## Films with (10-11) faces that contain silver: density of states near the Fermi level, work function and mean nearest-neighbour distance

The 8 films with (10-11) faces that contain silver in the table come with their density of states near the Fermi level, work function and mean nearest-neighbour distance. These are PBEsol results from the unnamed code.

| crystal | crystal structure | film | DOS within 0.2 eV of the Fermi level (states/eV per atom) | work function (eV) | mean nearest-neighbour distance (Å) |
|---|---|---|---|---|---|
| Ag4Au2Pd21(10-11) | – | 11 Å, Au at the surface | 1.6 | 5.215 | 2.69 |
| Ag2Pd7(10-11) | – | 11 Å, Ag at the surface | 1.5 | 4.945 | 2.69 |
| Li2Ag4Pd21(10-11) | – | 11 Å, Li at the surface | 1.4 | 4.446 | 2.68 |
| Cd2Ag4Pd21(10-11) | – | 11 Å, Cd at the surface | 1.4 | 4.755 | 2.70 |
| AgSnBi(10-11) | R-3m | 11.5 Å | 0.4 | 4.292 | 2.85 |
| Ag(10-11) | P6_3/mmc | 6.6 Å | 0.3 | 4.572 | 2.81 |
| Ag3Au2(10-11) | R-3m | 9.9 Å | 0.3 | 4.702 | 2.81 |
| AgAu4(10-11) | R-3m | 5.0 Å | 0.3 | 5.145 | 2.75 |

Of all entries, AgSnBi(10-11) has the largest mean nearest-neighbour distance, 2.85 Å. Li2Ag4Pd21(10-11) has the smallest one, 2.68 Å. On the whole, the mean nearest-neighbour distance is smaller in crystals whose density of states near the Fermi level is higher. Compare AgSnBi(10-11) (density of states near the Fermi level 0.4 states/eV per atom, mean nearest-neighbour distance 2.85 Å) with AgAu4(10-11) (density of states near the Fermi level 0.3 states/eV per atom, mean nearest-neighbour distance 2.75 Å). Here the crystal with the higher density of states near the Fermi level has the larger mean nearest-neighbour distance.